Calculated values of longitudinal speed of sound, lattice parameter b and bulk modulus for crystals of space group P2/m

The table below lists the longitudinal speed of sound, lattice parameter b and bulk modulus of 16 crystals of space group P2/m. All values were calculated with LDA in VASP.

| crystal | longitudinal speed of sound (km/s) | b (Å) | bulk modulus (GPa) |
|---|---|---|---|
| FeRuS4 | 7.89 | 3.436 | 185.01 |
| GaInCu2O4 | 5.92 | 3.101 | 162.70 |
| Sc2AlInN4 | 8.54 | 3.134 | 226.34 |
| ScInCu2O4 | 6.01 | 3.225 | 152.05 |
| FeRuSe4 | 5.99 | 3.622 | 152.03 |
| YSc2AlN4 | 9.13 | 3.157 | 213.14 |
| Sc8AlInN10 | 9.41 | 3.135 | 226.76 |
| ZrHf3O8 | 6.65 | 3.192 | 238.05 |
| CuSbCl4 | 3.67 | 3.700 | 40.05 |
| YAlIn2N4 | 6.80 | 3.261 | 183.21 |
| YAlGa2N4 | 7.35 | 3.121 | 193.03 |
| CuSbBr4 | 3.03 | 3.855 | 35.23 |
| YScGa2N4 | 7.18 | 3.170 | 215.29 |
| FeNiS4 | 7.39 | 3.387 | 159.03 |
| YScGaInN4 | 6.84 | 3.251 | 200.39 |
| YScIn2N4 | 6.89 | 3.309 | 196.13 |

At 9.41 km/s, the longitudinal speed of sound of Sc8AlInN10 is the highest in the table. At the other end stands CuSbBr4, with 3.03 km/s. As a rule, a higher bulk modulus goes with a higher longitudinal speed of sound, though the rule need not hold for every pair. One exception is ZrHf3O8. Its bulk modulus of 238.05 GPa exceeds the 185.01 GPa of FeRuS4, but its longitudinal speed of sound (6.65 km/s) is lower than that of FeRuS4 (7.89 km/s). A further exception appears when YScGaInN4 is compared with FeNiS4. Here YScGaInN4 shows the higher bulk modulus (200.39 GPa against 159.03 GPa). Yet its longitudinal speed of sound of 6.84 km/s is lower than the 7.39 km/s found for FeNiS4.